# Computed volume per atom, effective electron mass and band gap of crystals of three elements

Using GPAW with PBEsol, we calculated the volume per atom, effective electron mass and band gap of 9 crystals of three elements. Here are the numbers. PBEsol typically underestimates band gaps relative to measured values.

```
crystal	structure	volume per atom (Å³)	electron mass (mₑ)	band gap (eV)
Si2CO6	C222	11.7	0.543	5.82
NaNbO3	R3m	12.3	0.791	2.45
InAlN2	Pmn2_1	12.7	0.176	1.06
YScN2	P3m1	15.1	0.667	1.16
CaHfS3	P3m1	21.4	0.843	1.09
Ga3AlAs4	Amm2	23.0	0.041	0.63
Ca3PCl3	Pm-3m	25.4	0.428	1.68
MgSiSb2	Pna2_1	29.8	0.356	0.72
K4CdP2	R-3m	34.9	0.267	0.88
```

Of all the crystals listed, Si2CO6 has the largest band gap at 5.82 eV, while Ga3AlAs4 has the smallest at 0.63 eV. Crystals with a larger effective electron mass tend to have a larger band gap as well, though not in every case. The trend does not hold for CaHfS3 and Si2CO6. The effective electron mass is 0.843 mₑ for CaHfS3 and 0.543 mₑ for Si2CO6, while the band gap is 1.09 eV for CaHfS3, which is smaller than the 5.82 eV of Si2CO6.